### Surface energy, work function, density of states near the Fermi level and net spin moment per atom for a set of films that contain nickel

Here we give the surface energy, work function, density of states near the Fermi level and net spin moment per atom of 9 films that contain nickel. The values come from PBE calculations in SIESTA.

| crystal | crystal structure | film | surface energy (J/m²) | work function (eV) | DOS within 0.2 eV of the Fermi level (states/eV per atom) | net moment per atom (μB) |
|---|---|---|---|---|---|---|
| Ni4Pt3(100) | C2/m | 5.3 Å | 2.32 | 5.048 | 1.87 | 0.6 |
| CoNiCuIr(110) | Pmm2 | 8.5 Å | 2.25 | 4.920 | 1.23 | 0.7 |
| Fe3Ni(111) | Cu3Au type | 8.3 Å | 2.37 | 4.599 | 1.19 | 2.2 |
| FeNi3(100) | Pmmn | 6.1 Å | 2.39 | 4.670 | 1.17 | 1.2 |
| FeNiPt(100) | Imm2 | 5.4 Å | 2.32 | 4.290 | 1.10 | 1.4 |
| FeNi2Pt(110) | Pmmm | 4.2 Å | 1.96 | 5.025 | 1.04 | 1.2 |
| FeNi(010) | Cmmm | 5.4 Å | 2.63 | 4.252 | 1.03 | 1.8 |
| Fe4CoNi2(0001) | R-3m | 11.5 Å | 2.44 | 3.455 | 0.92 | 2.1 |
| Fe2NiO3(001) | I4/mmm | 19.5 Å | 0.37 | 3.919 | 0.64 | 1.7 |

The work function and the net spin moment per atom tend to move in opposite ways. A larger work function usually comes with a smaller net spin moment per atom. Fe2NiO3(001) and Fe3Ni(111) are a counterexample. With 4.599 eV against 3.919 eV, Fe3Ni(111) has the larger work function. But its net spin moment per atom is larger: 2.2 μB, against 1.7 μB for Fe2NiO3(001). Of the crystals here, 3 contain platinum. For them the mean net spin moment per atom is 1.1 μB, against 1.6 μB for the others.